### Comparing crystals that contain selenium by volume per atom, band gap and formation energy

For 14 crystals that contain selenium, the table gives the volume per atom, band gap and formation energy as calculated with r2SCAN. The calculations were run in VASP 6.6.1. The mean atomic mass is taken from the formula of each crystal and does not come from the calculations.

| crystal | volume per atom (Å³) | mean atomic mass (u) | band gap (eV) | formation energy (eV/atom) |
|---|---|---|---|---|
| AlSe (rock salt) | 20.045 | 53 | 0.000 | -0.45 |
| Ge4Te3Se (C2/m) | 25.464 | 94 | 0.248 | -0.02 |
| Ge4TeSe2S (P4/mmm) | 22.754 | 76 | 0.000 | -0.07 |
| ScAgSe2 (P2_12_12_1) | 22.377 | 78 | 1.077 | -1.27 |
| HfTi3Se8 (P1) | 21.078 | 79 | 0.396 | -1.13 |
| Zn2Cd2Te2SeS (Pmm2) | 27.760 | 90 | 0.965 | -0.65 |
| Fe2TeSe3 (Pm) | 17.654 | 79 | 0.459 | -0.22 |
| Y2Se3 (Immm) | 29.382 | 83 | 1.720 | -2.20 |
| ZnHg3Se4 (Cm) | 27.795 | 123 | 0.000 | -0.37 |
| Al2TeSe (P4/mmm) | 20.889 | 65 | 0.000 | 0.14 |
| TlAg3Se2 (C2/m) | 23.940 | 114 | 0.671 | -0.23 |
| Cd8Te3Se4S (P3m1) | 30.717 | 102 | 0.823 | -0.67 |
| Pb6Te2SeS3 (C2/m) | 29.663 | 139 | 0.831 | -0.60 |
| ZrHfGe2Se8 (C222) | 27.523 | 87 | 0.233 | -0.64 |

Among the crystals, 3 contain germanium. Their mean band gap is 0.160 eV, compared with 0.631 eV for the remaining ones. Across most of the table, the crystals with a larger band gap are the ones with a lower formation energy. This does not hold for TlAg3Se2 and ZrHfGe2Se8. Although TlAg3Se2 has the larger band gap of the two (0.671 eV against 0.233 eV), its formation energy is higher, at -0.23 eV/atom against -0.64 eV/atom.